The table below lists the ionisation energy, surface energy and minimum direct gap of 14 films that contain tellurium, as calculated with PBE in Quantum ESPRESSO.

| crystal | crystal structure | film | ionisation energy (eV) | surface energy (J/m²) | minimum direct gap (eV) |
|---|---|---|---|---|---|
| MgZn4Te5(11-20) | R3m | 4.4 Å | 5.53 | 0.19 | 2.42 |
| MgTe(110) | zinc blende | 6.9 Å | 5.67 | 0.33 | 2.35 |
| Cd3TeS2(11-20) | P-3m1 | 4.0 Å | 5.73 | 0.08 | 2.13 |
| MgZn3Te2S2(11-20) | P3m1 | 6.3 Å | 5.50 | 0.28 | 2.11 |
| Zn2BeHg2Te5(11-20) | R3m | 4.4 Å | 5.35 | 0.10 | 1.79 |
| ZnCd2Te2S(010) | Cm | 6.6 Å | 5.49 | 0.25 | 1.63 |
| ZnCdTe2(11-20) | R3m | 9.0 Å | 5.29 | 0.19 | 1.51 |
| Zn3Cd2TeSe4(100) | Imm2 | 8.5 Å | 5.50 | 0.24 | 1.41 |
| GaTlTeSe(100) | P4/mbm | 4.2 Å | 5.35 | 0.16 | 1.08 |
| SnPbTeS(11-20) | R3m | 8.8 Å | 4.56 | 0.18 | 1.08 |
| TlAgTe(010) | Pnma | 7.4 Å | 4.65 | 0.19 | 1.05 |
| CdHgTeSe(11-20) | R3m | 6.8 Å | 5.28 | 0.18 | 1.05 |
| Ge2TeS(010) | Cm | 10.1 Å | 4.91 | 0.26 | 0.99 |
| InSbTe3(010) | Cc | 8.2 Å | 5.29 | 0.10 | 0.98 |

By and large, minimum direct gap and ionisation energy rise together in this table, with a larger minimum direct gap usually meaning a higher ionisation energy. Not every pair fits, however. For SnPbTeS(11-20) and InSbTe3(010) the minimum direct gap is 1.08 eV and 0.98 eV, and the ionisation energy is 4.56 eV and 5.29 eV, so the larger minimum direct gap here goes with the lower ionisation energy. Among the crystals listed, 3 contain magnesium. Their ionisation energy averages 5.57 eV, compared with 5.22 eV for the others.